Here we turn to 17 crystals of two elements. Their transverse speed of sound and isotopically pure lattice thermal conductivity at 300 K, as listed in the table, come from calculations with PBEsol performed in GPAW.

| crystal | transverse speed of sound (km/s) | lattice thermal conductivity at 300 K, single isotopes (W/(m K)) |
|---|---|---|
| SrBr2 (fluorite) | 1.64 | 1.5 |
| GeSe2 (I-42d) | 1.54 | 2.0 |
| BaCl2 (fluorite) | 1.89 | 3.3 |
| ZrO2 (P4_2/nmc) | 3.52 | 5.7 |
| KF (rock salt) | 2.65 | 5.8 |
| CaTe (rock salt) | 2.38 | 10.5 |
| MgSe (rock salt) | 3.24 | 12.4 |
| AlF3 (R-3c) | 4.40 | 16.5 |
| ZnTe (wurtzite) | 2.04 | 18.9 |
| Si7Sn (P-4m2) | 4.18 | 35.5 |
| Si7Sn (I-42m) | 4.22 | 36.1 |
| ZnS (wurtzite) | 2.84 | 48.1 |
| Si7Ge (I-42m) | 4.68 | 52.4 |
| ZnO (wurtzite) | 2.64 | 55.1 |
| Si2Ge (I4_1/amd) | 4.12 | 60.9 |
| SiC3 (P-4m2) | 8.86 | 245.9 |
| SiC (zinc blende) | 7.61 | 547.4 |

- The highest isotopically pure lattice thermal conductivity at 300 K in the table, 547.4 W/(m K), belongs to SiC, whereas SrBr2 has the lowest, 1.5 W/(m K).
- A higher transverse speed of sound generally goes along with a higher isotopically pure lattice thermal conductivity at 300 K in this table.
- Counter to this trend, the transverse speed of sound of AlF3 (4.40 km/s) is higher than that of ZnO (2.64 km/s), and yet the isotopically pure lattice thermal conductivity at 300 K of AlF3 (16.5 W/(m K)) is lower than that of ZnO (55.1 W/(m K)).